### The change in volume per atom, density of states near the Fermi level, substitution energy and distance to the site's neighbours of point defects in crystals that contain bismuth, calculated

This table holds change in volume per atom, density of states near the Fermi level, substitution energy and distance to the site's neighbours of 7 point defects in crystals that contain bismuth, all worked out by calculation in the unnamed code with PBEsol.

```
crystal      crystal structure                      defect  change in volume (%)  DOS within 0.4 eV of the Fermi level (states/eV per atom)  substitution energy (eV)  mean distance to neighbours (Å)
Bi2TeO2                 I4/mmm  Sn-doped, cell of 25 atoms                   0.4                                                      0.202                      0.12                           2.2918
GaBi               zinc blende   S-doped, cell of 32 atoms                  -1.6                                                      0.166                     -0.43                           2.5186
Al2Ni12BiSb               Fmm2  Zn-doped, cell of 32 atoms                  -0.1                                                      0.838                      1.11                           2.5515
La2BiO2                 I4/mmm   S-doped, cell of 25 atoms                   3.4                                                      0.187                      4.16                           2.6156
Sc2BiP                P6_3/mmc  Sb-doped, cell of 32 atoms                  -0.4                                                      0.600                     -0.40                           2.9738
La6Bi3SbAs2               C2/m  Te-doped, cell of 36 atoms                  -0.3                                                      0.216                     -1.60                           3.2809
Th2Sn3Bi3                 R-3m  Sb-doped, cell of 32 atoms                   0.1                                                      0.586                     -0.02                           3.3952
```

As a rule, though with exceptions, a crystal with a larger change in volume per atom here also has a higher substitution energy. One exception: Sn-doped Bi2TeO2 has a larger change in volume per atom than Zn-doped Al2Ni12BiSb, 0.4 % against -0.1 %, but a lower substitution energy, 0.12 eV against 1.11 eV. The substitution energy ranges from -1.60 eV for Te-doped La6Bi3SbAs2 to 4.16 eV for S-doped La2BiO2. All defects are taken as neutral, with energies referred to the pure elements as the source and sink of atoms.